Bulk modulus, Young's modulus, maximum zone-centre phonon frequency without LO shift and density of crystals of space group Amm2

Using EAM in LAMMPS, we obtained the bulk modulus, Young's modulus, maximum zone-centre phonon frequency without LO shift and density of 20 crystals of space group Amm2. The table shows them.

```
crystal      bulk modulus (GPa)  Young's modulus (GPa)  max. phonon at Γ, no LO shift (cm⁻¹)  density (g/cm³)
Al5Ag3                   102.34                  78.96                                 270.7            5.710
Fe4CoNi2Pd               139.76                 112.40                                 269.0            8.787
Fe3CoNiPd                145.66                 122.13                                 268.6            8.939
FeCoNi                   153.81                 144.02                                 302.7            8.584
Fe3CoAuPd                156.72                 128.43                                 238.3           11.274
Cu3AgPt2                 157.95                 125.64                                 231.6           14.350
Fe3NiPdPt                157.95                 132.77                                 259.9           11.783
Fe2CoNi2Pd3              161.03                 135.28                                 258.0            9.835
Fe2Ni2Pd3Pt              164.37                 141.58                                 247.8           11.797
Fe2CoPd3                 167.22                 128.37                                 238.4           10.211
Fe6CoNi                  168.29                 181.83                                 315.2            8.098
Co9Ag                    174.62                 151.35                                 302.5            8.976
FeCo9                    182.23                 164.24                                 317.4            8.729
Fe3Ni5Pt4                190.31                 143.88                                 271.7           14.354
Fe2Co2NiPt               199.17                 180.68                                 324.4           11.623
AgAu2Pt3                 206.79                 124.21                                 175.4           18.972
Fe3Ni5Pt8                212.85                 153.42                                 242.4           16.540
TiTaMo4                  217.86                 253.93                                 293.0           10.454
Ta3WMo2                  234.76                 251.68                                 228.3           15.202
Ta2WMo3                  250.78                 277.75                                 244.6           14.097
```

A trend links the two properties. When the maximum zone-centre phonon frequency without LO shift is higher, the density is usually lower. Compare Fe3Ni5Pt4 with Fe2CoPd3. The maximum zone-centre phonon frequency without LO shift of Fe3Ni5Pt4 is higher, at 271.7 cm⁻¹ against 238.4 cm⁻¹. But its density is higher, at 14.354 g/cm³ against 10.211 g/cm³. Fe2Co2NiPt and Al5Ag3 form another counterexample. The maximum zone-centre phonon frequency without LO shift of Fe2Co2NiPt is higher (324.4 cm⁻¹ against 270.7 cm⁻¹), while its density is higher (11.623 g/cm³ against 5.710 g/cm³). AgAu2Pt3 has the highest density, 18.972 g/cm³. Al5Ag3 has the lowest density, 5.710 g/cm³.